Elastic constant C13, elastic constant C33 and minimum optical phonon frequency across crystals that contain aluminium, computed values

Each of the 16 crystals that contain aluminium in the table was calculated with PET-OMat-S in UPET, and the columns give the elastic constant C13, elastic constant C33 and minimum optical phonon frequency that came out.

| crystal | C13 (GPa) | C33 (GPa) | min. optical phonon at Γ (cm⁻¹) |
|---|---|---|---|
| AlBPN (P3m1) | 50 | 383.1 | 170.43 |
| Al3BSbP3 (P3m1) | 50 | 185.9 | 57.82 |
| TiNbAl2Ni4 (R-3m) | 124 | 272.6 | 81.83 |
| Al2Cd (CdI2 type) | 53 | 72.6 | 46.89 |
| Al2PN (P-3m1) | 81 | 315.2 | 99.87 |
| NbAl6W (P4/mmm) | 72 | 280.9 | 114.38 |
| TiNbAl2Ni4 (P4/mmm) | 155 | 211.3 | 63.52 |
| YSc2Al2N5 (R-3m) | 83 | 426.5 | 91.55 |
| Al2B2SbN3 (P3m1) | 113 | 281.5 | 38.16 |
| Al9CdFeMo (P-6m2) | 56 | 42.8 | −70.41 |
| AlNiCu3 (R3m) | 96 | 250.6 | 75.95 |
| Al2Sn (P6_222) | 44 | 83.7 | 18.59 |
| AlGa2In3P6 (P3m1) | 33 | 143.2 | 38.07 |
| Al6NiCu (P-6m2) | 52 | 159.3 | −105.28 |
| Al3Ga2AsP4 (R3m) | 36 | 156.1 | 56.59 |
| Al4HgAs4Se (R3m) | 32 | 130.2 | 27.97 |

Most crystals with a higher minimum optical phonon frequency also show a higher elastic constant C33, but this holds as a tendency rather than a rule. Compare Al2Cd with Al6NiCu. Although Al2Cd has a higher minimum optical phonon frequency (46.89 cm⁻¹ versus −105.28 cm⁻¹), its elastic constant C33 is lower (72.6 GPa versus 159.3 GPa). The highest elastic constant C33 belongs to YSc2Al2N5 (426.5 GPa), the lowest elastic constant C33 to Al9CdFeMo (42.8 GPa).

The table lists negative numbers for imaginary phonon frequencies, following the usual convention. A structure with such a frequency is not stable in this form.